The following table contains the calculated maximum zone-centre phonon frequency without LO shift, volume per atom, bulk modulus and shear modulus for 12 crystals that contain sulfur. All values were obtained with PET-MAD-S 1.6+D3(BJ) in UPET 0.3.1.

```
crystal	structure	max. phonon at Γ, no LO shift (cm⁻¹)	volume per atom (Å³)	bulk modulus (GPa)	shear modulus (GPa)
WMoTeS3	Cm	410	19.670	53.27	33
MgZn4SeS4	R3m	403	20.446	70.37	28
NbIrS	Pmn2_1	388	17.883	157.09	64
Ga3InS4	P3m1	352	22.499	37.80	22
GaInS2	Pm	352	23.648	34.85	20
GeSnSe3S	P3m1	342	23.684	39.40	18
ZrHf3Se2S6	Pm	325	23.155	35.35	23
ZrHfSeS3	Pm	317	23.293	34.79	22
Hf3Se2S4	C2/m	316	23.421	30.15	20
Hf4TeSe6S	Pm	287	25.487	31.52	22
In4Te2SeS	Pm	259	31.183	28.40	15
Bi6Te3Se4S2	P-1	224	30.110	33.92	18
```

Among these crystals, the maximum zone-centre phonon frequency without LO shift reached its maximum of 410 cm⁻¹ for WMoTeS3 and its minimum of 224 cm⁻¹ for Bi6Te3Se4S2. When the crystals were compared pairwise, the one with the higher maximum zone-centre phonon frequency without LO shift usually also had the higher bulk modulus. An exception was WMoTeS3, whose maximum zone-centre phonon frequency without LO shift of 410 cm⁻¹ exceeded the 388 cm⁻¹ of NbIrS, while its bulk modulus of 53.27 GPa was lower than the 157.09 GPa of NbIrS. The 8 crystals that contain selenium had a mean maximum zone-centre phonon frequency without LO shift of 309 cm⁻¹, compared with 376 cm⁻¹ for the remainder.